# Crystals of space group P3_121 and their band gap and lattice parameter a

We tabulate the band gap and lattice parameter a for 7 crystals of space group P3_121. Every entry was calculated. The method is LDA, and the program is CP2K 2026.2.

```
crystal,band gap (eV),a (Å)
B2O3,6.4,4.30
SiS2,2.0,5.60
TiO2,3.4,5.65
Se,0.3,3.95
CdSe,0.3,4.11
SiSe2,1.3,5.91
HgS,0.0,3.84
```

The lattice parameter a mostly grows with the band gap. A few crystals may break this pattern. Compare B2O3 with SiSe2. The band gap is larger for B2O3, at 6.4 eV against 1.3 eV. The lattice parameter a of B2O3, 4.30 Å, is nevertheless smaller than that of SiSe2, 5.91 Å. The largest band gap belongs to B2O3, with 6.4 eV. The smallest belongs to HgS, with 0.0 eV.